## Computed change in volume per atom, distance to the site's neighbours and maximum gap near the Fermi level for point defects in crystals that contain nitrogen

This brief records the change in volume per atom, distance to the site's neighbours and maximum gap near the Fermi level calculated for 8 point defects in crystals that contain nitrogen. All values came from WC calculations run in SIESTA.

```
crystal     crystal structure                                                             defect  change in volume (%)  mean distance to neighbours (Å)  max. gap near the Fermi level (eV)
Al2Ga2InN5                R3m                                                            6.67% O                   1.2                             2.04                                0.48
La3Si2N3O4               Immm                                                            12.5% F                   1.5                             2.64                                0.93
GaN               zinc blende                                         Sb-doped, cell of 32 atoms                   3.9                             2.24                                1.05
ScAl2InN4                R-3m                                                           12.5% Si                  −0.7                             2.01                                1.16
Sr2NCl                   R-3m  O-doped, +1% biaxial strain in the (0001) plane, cell of 28 atoms                  −1.0                             2.64                                1.90
Si3N4                  P6_3/m                                                            12.5% C                   2.8                             1.81                                2.64
NaCNO                     R3m                                          P-doped, cell of 32 atoms                   6.0                             1.61                                3.42
H4NF                   P6_3mc                                          C-doped, cell of 36 atoms                   6.4                             1.23                                3.85
```

In general, the maximum gap near the Fermi level was smaller where the distance to the site's neighbours was larger. An exception appeared between O-doped Sr2NCl and Al2Ga2InN5 with 6.67% O. The distance to the site's neighbours was 2.64 Å for O-doped Sr2NCl and 2.04 Å for Al2Ga2InN5 with 6.67% O, but the maximum gap near the Fermi level was 1.90 eV and 0.48 eV, so the maximum gap near the Fermi level of O-doped Sr2NCl was larger. The largest maximum gap near the Fermi level in the table belonged to C-doped H4NF (3.85 eV), the smallest to Al2Ga2InN5 with 6.67% O (0.48 eV).